We start from a table of 14 point defects in crystals that contain gallium. For each one it gives the maximum shift of a host atom and maximum gap near the Fermi level, as calculated with r2SCAN in the unnamed plane-wave code.

\begin{tabular}{lrrrr}
\hline
crystal & crystal structure & defect & max. shift of a host atom (Å) & max. gap near the Fermi level (eV) \\
\hline
Ga4In2SeS5 & – & Ga vacancy (site 3 of 4), sheet, cell of 35 atoms & 1.2 & 1.467 \\
Al3Ga3SbAs5 & P3m1 & Ga vacancy (next to 3 As and 1 Sb), cell of 47 atoms & 0.5 & 0.325 \\
ScAlGaInO6 & R3 & Al-on-Sc antisite, cell of 40 atoms & 0.2 & 3.775 \\
MgGaInTe4 & I-4 & In-on-Ga antisite, cell of 35 atoms & 0.2 & 1.794 \\
GaIn3SbP3 & R3m & Sb-on-Ga antisite, cell of 32 atoms & 0.4 & 0.732 \\
GaAlSb2 & P3m1 & He interstitial, cell of 37 atoms & 0.0 & 0.519 \\
ScGaO3 & Cm & O vacancy (next to 1 Ga and 3 Sc), cell of 29 atoms & 0.2 & 2.361 \\
AlGaIn2N4 & P2\_1 & Al interstitial, cell of 33 atoms & 1.4 & 0.789 \\
Ga2In2Te5S & Cm & Ga vacancy (site 2 of 2), cell of 29 atoms & 1.0 & 0.671 \\
Al4Ga3AsP6 & R3m & Al-on-Ga antisite (next to 1 As and 3 P), cell of 42 atoms & 0.0 & 1.468 \\
Al3GaO6 & Cm & Al vacancy (site 2 of 3), cell of 29 atoms & 0.2 & 3.364 \\
Al2Ga2SnO8 & C2/m & Ga vacancy, cell of 38 atoms & 0.3 & 2.513 \\
Ga2O3 & C2/m & O interstitial, cell of 31 atoms & 1.0 & 2.814 \\
YScGaN3 & P3m1 & N vacancy (next to 3 Sc and 3 Y), cell of 23 atoms & 0.1 & 0.513 \\
\hline
\end{tabular}

The largest maximum gap near the Fermi level in the table is that of the Al-on-Sc antisite in ScAlGaInO6, at 3.775 eV. At the other end stands the Ga vacancy in Al3Ga3SbAs5, with 0.325 eV. If we sort the crystals by maximum gap near the Fermi level, the maximum shift of a host atom goes up and down without a clear pattern. With maximum gaps near the Fermi level of 1.467 eV and 1.468 eV, the Ga vacancy in Ga4In2SeS5 and the Al-on-Ga antisite in Al4Ga3AsP6 are close in maximum gap near the Fermi level, but their maximum shifts of a host atom (1.2 Å and 0.0 Å) are not. Of the crystals in the table, 5 contain oxygen. Their mean maximum gap near the Fermi level is 2.965 eV, compared with 0.920 eV for all the others.